**Maximum shift of a host atom and maximum gap near the Fermi level of point defects in crystals that contain aluminium**

What follows are calculated maximum shift of a host atom and maximum gap near the Fermi level for 17 point defects in crystals that contain aluminium. I did the calculations in the unnamed plane-wave code at the PBEsol level.

| crystal | crystal structure | defect | max. shift of a host atom (Å) | max. gap near the Fermi level (eV) |
|---|---|---|---|---|
| Sc3AlO6 | R3 | Sc-on-Al antisite, cell of 40 atoms | 0.15 | 4.4 |
| Y3Sc2Al3O12 | Ia-3d | Sc-on-Y antisite, cell of 80 atoms | 0.10 | 4.1 |
| BaAl2B2O7 | R32 | O vacancy (2-fold site), cell of 47 atoms | 0.32 | 3.5 |
| Mg2AlInP2O10 | P2_1 | O vacancy (site 5 of 10), cell of 31 atoms | 0.26 | 3.4 |
| AlN | wurtzite | Al vacancy, cell of 47 atoms | 0.20 | 3.2 |
| Na2AlNiF7 | Imma | Ni vacancy, cell of 43 atoms | 0.44 | 3.1 |
| TaVAl2O8 | Cm | O vacancy (site 7 of 8), cell of 35 atoms | 0.31 | 2.1 |
| Ga3AlN4 | P3m1 | N vacancy (site 3 of 4), cell of 31 atoms | 0.08 | 1.8 |
| AlGa5As3P3 | Pm | F interstitial, cell of 25 atoms | 0.30 | 1.1 |
| ScAlN2 | C2/m | Al-on-Sc antisite (site 1 of 2), cell of 24 atoms | 0.09 | 1.0 |
| GaAl3As4 | Amm2 | Ga interstitial, cell of 65 atoms | 0.17 | 1.0 |
| Al2AsP | P3m1 | H interstitial, cell of 49 atoms | 0.63 | 1.0 |
| Al4AsP3 | Amm2 | P vacancy (site 1 of 2), cell of 31 atoms | 0.62 | 0.7 |
| AlGa3In4N8 | Cm | Cu interstitial, cell of 33 atoms | 0.70 | 0.6 |
| Al2Ga2SbAs3 | Amm2 | As-on-Sb antisite, cell of 48 atoms | 0.15 | 0.4 |
| Al2SbP | P3m1 | Sb-on-P antisite, cell of 36 atoms | 0.22 | 0.3 |
| Al3Ga4Sb7 | Cm | Sb-on-Ga antisite (site 4 of 4), cell of 42 atoms | 0.29 | 0.3 |

Among the 5 crystals that contain oxygen, the mean maximum gap near the Fermi level is 3.5 eV, compared with 1.2 eV for the remaining ones. Maximum gap near the Fermi level and maximum shift of a host atom don't seem to be connected here in any obvious way.